# Minimum direct gap, birefringence and refractive index of crystals of space group R-3m

What the table holds is the minimum direct gap, birefringence and refractive index of 10 crystals of space group R-3m, and every value comes from a PBE calculation run in VASP 6.6.1.

```
crystal    minimum direct gap (eV)  birefringence, extraordinary less ordinary index  long-wavelength refractive index
NaYbTe2                        2.3                                            −0.432                               2.7
NaYbSe2                        3.0                                            −0.343                               2.4
K2CdSe2O6                      3.7                                            −0.216                               1.8
NaYO2                          4.3                                            −0.213                               1.9
KYO2                           4.1                                            −0.148                               1.9
LaAgO2                         3.2                                            −0.046                               2.2
Li2BrCl                        5.0                                            −0.009                               1.8
NaScF4                         6.1                                            −0.003                               1.5
RbNaF2                         5.6                                            −0.002                               1.4
CaCN2                          4.4                                             0.501                               1.8
```

Most of the time, the crystal with the higher refractive index is the one with the smaller minimum direct gap. One exception is NaYO2 against K2CdSe2O6: NaYO2 has the higher refractive index (1.9 against 1.8), yet its minimum direct gap is larger, 4.3 eV against 3.7 eV.